We calculated the lattice parameter c, lattice parameter b and heat capacity at 300 K for 9 crystals of space group Pm using PBEsol in VASP, and the results are gathered in the table.

| crystal | c (Å) | b (Å) | isobaric heat capacity at 300 K (J/(K·mol of atoms)) |
|---|---|---|---|
| Al3InN4 | 5.590 | 3.20 | 16.6 |
| Al3InP4 | 6.806 | 3.93 | 21.2 |
| GaAl3As4 | 6.931 | 4.01 | 22.4 |
| Al3InAs4 | 7.060 | 4.08 | 22.6 |
| SrCa3Br2N2 | 7.288 | 3.72 | 23.3 |
| Al3GaSb4 | 7.509 | 4.34 | 23.1 |
| Sr3CaBr2N2 | 7.523 | 3.84 | 23.7 |
| BaSr3Br2N2 | 7.780 | 3.93 | 24.1 |
| Ba3SrBr2N2 | 8.050 | 4.03 | 24.4 |

There is a general tendency for a higher heat capacity at 300 K to go with a larger lattice parameter c. Do not expect it to hold for every pair. There are exceptions, SrCa3Br2N2 among them. Its heat capacity at 300 K (23.3 J/(K·mol of atoms)) is higher than that of Al3GaSb4 (23.1 J/(K·mol of atoms)), while its lattice parameter c (7.288 Å) is smaller than that of Al3GaSb4 (7.509 Å).